A table of elastic constant C11, linear thermal expansion coefficient at 300 K and effective electron mass for crystals that contain cadmium

Collected here are 15 crystals that contain cadmium together with their elastic constant C11, linear thermal expansion coefficient at 300 K and effective electron mass, as calculated in VASP with PBEsol. The calculations treat all candidates alike, but they do not show whether each can be made, and some of these crystals are purely hypothetical.

| crystal | structure | C11 (GPa) | linear thermal expansion at 300 K (×10⁻⁶/K) | electron mass (mₑ) |
|---|---|---|---|---|
| K4CdP2 | R-3m | 31 | 26 | 0.26 |
| In2CdS4 | I-4 | 41 | 8 | 0.18 |
| AlInCdSe4 | I-4 | 47 | 9 | 0.14 |
| MgCd3Te4 | P-43m | 50 | 5 | 0.09 |
| Al2CdSe4 | I-4 | 54 | 8 | 0.18 |
| Cd4TeSe3 | P-43m | 61 | 4 | 0.04 |
| MgCd2Te3 | I-4m2 | 62 | 5 | 0.10 |
| ZnBeCdTe3 | P3m1 | 78 | 6 | 0.11 |
| Cd2SeS | P-4m2 | 84 | 4 | 0.08 |
| CdPb3Se4 | R-3m | 87 | 19 | 0.12 |
| ZnCd2S3 | I-4m2 | 101 | 5 | 0.13 |
| Zn2CdSe2S | I-4m2 | 104 | 6 | 0.10 |
| CsCdF3 | cubic perovskite | 113 | 14 | 0.40 |
| Mg3CdO4 | Pm-3m | 259 | 13 | 0.25 |
| CdSnO3 | R-3 | 260 | 7 | 0.16 |

The effective electron mass and the linear thermal expansion coefficient at 300 K largely go together: a larger effective electron mass usually comes with a larger linear thermal expansion coefficient at 300 K. Not every pair fits, however. Compared with CdPb3Se4, In2CdS4 has the larger effective electron mass, 0.18 mₑ against 0.12 mₑ, and still its linear thermal expansion coefficient at 300 K of 8 ×10⁻⁶/K is smaller than the 19 ×10⁻⁶/K of CdPb3Se4. The 4 crystals that contain tellurium have a mean linear thermal expansion coefficient at 300 K of 5 ×10⁻⁶/K, against 11 ×10⁻⁶/K for the others.